## Computed minimum direct gaps of crystals of space group Pmn2_1 that contain sulfur

Here we list minimum direct gaps for 6 crystals of space group Pmn2_1 that contain sulfur. The calculations used PBE0@PBE and were run in GPAW 26.7.0. The crystal structures were relaxed with PBE before these calculations. The mean atomic mass is given by the formula of each crystal. It is not a result of the calculations.

```
crystal  minimum direct gap (eV)  mean atomic mass (u)
RuGeS                        2.2                    69
NaBiSeS                      2.4                    86
TaNbS5                       2.6                    62
In2SeS                       2.8                    85
Al2SeS                       3.1                    41
CdSO4                        5.9                    35
```

In most cases, the minimum direct gap is smaller where the mean atomic mass is higher. This is a tendency, not a rule. The trend does not hold for NaBiSeS and RuGeS. Mean atomic mass: 86 u for NaBiSeS, 69 u for RuGeS. Minimum direct gap: 2.4 eV for NaBiSeS, 2.2 eV for RuGeS. So NaBiSeS has the higher mean atomic mass, but its minimum direct gap is larger.